## Table of crystals that contain gold: volume per atom and elastic constant C12

With SevenNet-0 in SevenNet, the volume per atom and elastic constant C12 were calculated for 18 crystals that contain gold. The results are listed in the table. The mean atomic mass is fixed by the formula. It is not obtained from the calculations.

```
crystal          structure  mean atomic mass (u)  volume per atom (Å³)  C12 (GPa)
Au2HgSiTe4           I-42m                 141.6                  32.0         42
AuBi2             fluorite                 205.0                  29.5         58
InAu2Sb              P-6m2                 157.6                  23.8         65
Au5PdSn6             P-3m1                 150.3                  23.4         66
Mn2ZnAu             P4/mmm                  93.1                  15.8         83
CaAuAs            P6_3/mmc                 104.0                  23.1         87
Au5Pb2O6             P-31m                 115.0                  16.5         92
Mg2Au3               P-3m1                 127.9                  20.5         92
Al2Au         antifluorite                  83.6                  18.6         98
AgAuPd2Sn2           P-3m1                 125.9                  18.7        100
Au5HgSbO6            P-31c                 107.9                  15.4        102
InNiAu                P3m1                 123.5                  16.7        118
Gd2GaAu2As           P-6m2                 142.2                  22.1        123
InAuPd            P6_3/mmc                 139.4                  18.2        124
AuBS2                 P3m1                  68.0                  16.0        127
NiAu3           Cu3Au type                 162.4                  16.4        134
AlAuPd6             P4/mmm                 107.8                  15.6        144
Al2Cu2Au3Pd2          P3m1                 109.4                  15.3        151
```

- At the top of the range in elastic constant C12 stands Al2Cu2Au3Pd2, with 151 GPa. At the bottom stands Au2HgSiTe4, with 42 GPa.
- A tendency is seen between elastic constant C12 and volume per atom. Where the elastic constant C12 is higher, the volume per atom is mostly smaller.
- Gd2GaAu2As is an exception. Its elastic constant C12 is higher than that of Mn2ZnAu (123 GPa against 83 GPa). Yet its volume per atom, 22.1 Å³, is larger than that of Mn2ZnAu, 15.8 Å³.
- A further exception is given by NiAu3 and Au5HgSbO6. The elastic constant C12 of NiAu3 is higher, 134 GPa compared with 102 GPa. Its volume per atom, however, is larger: 16.4 Å³ for NiAu3, 15.4 Å³ for Au5HgSbO6.
- Of these crystals, 3 contain aluminium. Their mean elastic constant C12 is 131 GPa. For the others, it is 94 GPa.